This table holds the calculated Young's modulus and elastic constant C12 of 16 crystals of space group I-4m2 that contain sulfur. The calculations were done in LAMMPS 22 Jul 2025 at the Stillinger-Weber level.

```
crystal    Young's modulus (GPa)  C12 (GPa)
Hg3TeS2                    48.44      40.66
ZnHg2SeS2                  51.56      45.47
Hg5Se4S                    52.80      35.64
Hg5Se2S3                   58.34      40.14
Hg3SeS2                    59.43      40.96
ZnHg4S5                    59.45      48.00
Zn2HgS3                    59.62      53.45
ZnHg6S7                    60.06      47.21
Hg7Se2S5                   60.17      41.54
Hg5SeS4                    61.53      42.61
CdHg4S5                    71.99      40.93
Zn5Se2S3                   74.87      53.89
ZnCd4TeS4                  78.15      34.24
Zn2CdS3                    78.89      44.37
Cd5Se2S3                   91.36      26.47
Cd3SeS2                    93.06      26.46
```

Cd3SeS2 has the highest Young's modulus of all entries (93.06 GPa), while Hg3TeS2 has the lowest (48.44 GPa). For these crystals, the Young's modulus and the elastic constant C12 appear to be unrelated.

Stepping down the group in Zn5Se2S3 74.87 GPa, Cd5Se2S3 91.36 GPa, Hg5Se2S3 58.34 GPa, the Young's modulus goes up at some steps and down at others. A similar Young's modulus does not guarantee a similar elastic constant C12. Zn2HgS3 and Hg7Se2S5 have 59.62 GPa and 60.17 GPa, but 53.45 GPa and 41.54 GPa.